**Density of states at the Fermi level and mean nearest-neighbour distance of crystals of space group P-6m2**

We report the density of states at the Fermi level and mean nearest-neighbour distance of 7 crystals of space group P-6m2. The values were obtained from rVV10 calculations in the unnamed plane-wave code.

| crystal | DOS at the Fermi level (states/eV per atom) | mean nearest-neighbour distance (Å) |
|---|---|---|
| NiBN2 | 0.404 | 1.65 |
| TaMoTe4 | 0.656 | 2.80 |
| ReMoSe4 | 0.551 | 2.56 |
| NbMoTe4 | 0.647 | 2.80 |
| RuBN2 | 0.265 | 1.75 |
| CrBN2 | 0.481 | 1.67 |
| MnBN2 | 0.175 | 1.64 |

There is a tendency for the density of states at the Fermi level to be higher where the mean nearest-neighbour distance is larger. RuBN2 and NiBN2 run against this tendency. RuBN2 has the larger mean nearest-neighbour distance of the two (1.75 Å against 1.65 Å), yet its density of states at the Fermi level is lower (0.265 states/eV per atom against 0.404 states/eV per atom). With mean nearest-neighbour distance values of 1.65 Å and 1.64 Å, NiBN2 and MnBN2 are close in mean nearest-neighbour distance. Their density of states at the Fermi level values, 0.404 states/eV per atom and 0.175 states/eV per atom, are clearly apart.